The table lists the formation energy, density and mean nearest-neighbour distance of 10 crystals that contain sulfur, which I calculated with PET-OMat-S in UPET.

\begin{tabular}{lrrr}
\hline
crystal & formation energy (eV/atom) & density (g/cm³) & mean nearest-neighbour distance (Å) \\
\hline
Co3PtSiS2 (R-3m) & -0.0943 & 8.2 & 2.28 \\
Mg3Zn2Cd3S8 (Pm) & -0.9682 & 3.5 & 2.43 \\
AgSbS2 (C2/c) & -0.2042 & 5.0 & 2.48 \\
ZnHg3Se3S (R3m) & -0.3018 & 7.0 & 2.52 \\
Mg3ZnTe2SeS (Pm) & -0.9355 & 3.7 & 2.56 \\
Cd4HgS5 (R3m) & -0.5414 & 5.1 & 2.57 \\
HfSn2Pb3S9 (Cmmm) & -0.4239 & 5.6 & 2.61 \\
GeBi2S4 (I-4m2) & -0.2060 & 5.8 & 2.76 \\
NaS (CsCl type) & -0.4626 & 2.3 & 2.95 \\
Sn8Te7S (Pmmm) & -0.2974 & 6.1 & 3.12 \\
\hline
\end{tabular}

- The formation energy ranges from -0.9682 eV/atom for Mg3Zn2Cd3S8 to -0.0943 eV/atom for Co3PtSiS2.
- Broadly, the density rises with the formation energy across the table, though not in every case.
- An exception to this tendency: AgSbS2 has a formation energy of -0.2042 eV/atom, above the -0.3018 eV/atom of ZnHg3Se3S, but its density (5.0 g/cm³) is lower than that of ZnHg3Se3S (7.0 g/cm³).
- I find a further exception in Mg3ZnTe2SeS and NaS. For Mg3ZnTe2SeS I get a formation energy of -0.9355 eV/atom and a density of 3.7 g/cm³, whereas NaS, with the higher formation energy of -0.4626 eV/atom, has a density of 2.3 g/cm³, which is lower.
- The 3 crystals that contain zinc have a mean formation energy of -0.7352 eV/atom, the others one of -0.3185 eV/atom.